**Surface energy and mean nearest-neighbour distance of films that contain barium from calculation**

Here we gather the calculated surface energy and mean nearest-neighbour distance of 10 films that contain barium. Every value was obtained with PET-MAD-S 1.6 using UPET.

| crystal | crystal structure | film | surface energy (J/m²) | mean nearest-neighbour distance (Å) |
|---|---|---|---|---|
| Ba4BiSb(100) | I4mm | 10.7 Å | 0.40 | 3.51 |
| Ba2SrS3(010) | Immm | 9.3 Å | 0.39 | 3.08 |
| Ba3Ge2(100) | P4_32_12 | 12.5 Å | 0.61 | 3.04 |
| BaAlSi(11-20) | P-6m2 | 6.4 Å | 0.90 | 2.79 |
| BaAg2As2(100) | I4/mmm | 4.5 Å | 0.76 | 2.73 |
| Ba2N(10-11) | R-3m | 13.4 Å | 0.31 | 2.65 |
| BaS2(100) | Cmmm | 8.6 Å | 0.84 | 2.44 |
| Ba2CaF6(11-20) | P-3m1 | 6.3 Å | 0.51 | 2.43 |
| BaSrF4(100) | Pmn2_1 | 4.0 Å | 0.48 | 2.41 |
| BaMgF4(010) | Cmc2_1 | 14.6 Å | 0.40 | 2.07 |

No clear trend emerges when the mean nearest-neighbour distance is set against the surface energy for the crystals listed here. The two ends of the table in surface energy are BaAlSi(11-20), with 0.90 J/m², and Ba2N(10-11), with 0.31 J/m², the former having the highest surface energy and the latter the lowest surface energy.